Calculated density of states near the Fermi level, change in volume per atom and distance to the site's neighbours of point defects in crystals that contain tantalum

The density of states near the Fermi level, change in volume per atom and distance to the site's neighbours were calculated for 15 point defects in crystals that contain tantalum. The method is r2SCAN. The program is VASP.

<table>
<tr><th>crystal</th><th>crystal structure</th><th>defect</th><th>DOS within 0.4 eV of the Fermi level (states/eV per atom)</th><th>change in volume (%)</th><th>mean distance to neighbours (Å)</th></tr>
<tr><td>TaSi2</td><td>P6_222</td><td>16.7% Hf</td><td>0.25</td><td>1.607</td><td>2.7252</td></tr>
<tr><td>TiTaSi4</td><td>Amm2</td><td>12.5% Ge</td><td>0.41</td><td>1.618</td><td>2.6138</td></tr>
<tr><td>Ta3Nb2C5</td><td>C2/m</td><td>11.1% Hf</td><td>0.32</td><td>0.630</td><td>2.2630</td></tr>
<tr><td>TaNb3C2N2</td><td>Pmm2</td><td>12.5% O</td><td>0.48</td><td>0.044</td><td>2.2799</td></tr>
<tr><td>TaVC2</td><td>P4/mmm</td><td>Zr-doped, cell of 32 atoms</td><td>0.48</td><td>1.093</td><td>2.2146</td></tr>
<tr><td>TaNbCN</td><td>P3m1</td><td>11.1% Zr</td><td>0.38</td><td>0.759</td><td>2.2756</td></tr>
<tr><td>TiTaNb2C4</td><td>P2/m</td><td>12.5% Hf</td><td>0.31</td><td>0.652</td><td>2.2537</td></tr>
<tr><td>TiTaSi2</td><td>R-3m</td><td>25% Zr</td><td>0.48</td><td>1.983</td><td>2.6351</td></tr>
<tr><td>TiTa3Si8</td><td>C222</td><td>12.5% As</td><td>0.27</td><td>2.731</td><td>2.7514</td></tr>
<tr><td>HfTaNbC3</td><td>P3m1</td><td>Sc-doped, cell of 24 atoms</td><td>0.24</td><td>0.660</td><td>2.2854</td></tr>
<tr><td>TaSi4C5</td><td>P3m1</td><td>As-doped, cell of 40 atoms</td><td>0.16</td><td>2.937</td><td>2.3003</td></tr>
<tr><td>TaMoCN</td><td>P3m1</td><td>11.1% Sb</td><td>0.34</td><td>1.974</td><td>2.4881</td></tr>
<tr><td>Ta3AlC2</td><td>P6_3/mmc</td><td>5.56% W</td><td>0.20</td><td>-0.321</td><td>2.2006</td></tr>
<tr><td>Ta4NbC5</td><td>R-3m</td><td>20% B</td><td>0.30</td><td>1.639</td><td>2.2695</td></tr>
<tr><td>TaNb3CN3</td><td>P4mm</td><td>W-doped, cell of 32 atoms</td><td>0.39</td><td>-0.154</td><td>2.2031</td></tr>
</table>

The change in volume per atom ranges from -0.321 % for Ta3AlC2 with 5.56% W to 2.937 % for As-doped TaSi4C5. Crystals with a larger distance to the site's neighbours mostly have a larger change in volume per atom. One exception is TaNb3C2N2 with 12.5% O. It has a larger distance to the site's neighbours than Zr-doped TaVC2 (2.2799 Å against 2.2146 Å), but a smaller change in volume per atom (0.044 % against 1.093 %). Among the crystals, 5 contain silicon. On average, their change in volume per atom is 2.175 %. The remaining crystals average 0.698 %. Compare TaNb3C2N2 with 12.5% O (distance to the site's neighbours 2.2799 Å) with Ta4NbC5 with 20% B (distance to the site's neighbours 2.2695 Å). The distance to the site's neighbours is nearly the same. The change in volume per atom is not: 0.044 % against 1.639 %.